**Survey of lattice parameter a and formation energy across crystals of the ReO3 type**

Listed below are 6 crystals of the ReO3 type together with their lattice parameter a and formation energy, each obtained from a WC calculation in GPAW.

```
crystal,a (Å),formation energy (eV/atom)
WSe3,4.8978,0.238
WO3,3.8026,-2.174
Ag3P,4.7288,0.298
Cu3P,4.3375,0.340
WS3,4.6458,-0.050
Na3P,5.4787,-0.211
```

The lattice parameter a ranges from 3.8026 Å for WO3 up to 5.4787 Å for Na3P. The formation energy and the lattice parameter a do not appear to be related in any consistent way here. The lattice parameter a increases steadily through the series WO3 3.8026 Å, WS3 4.6458 Å, WSe3 4.8978 Å, which differs only in one element taken from successive rows of the same group.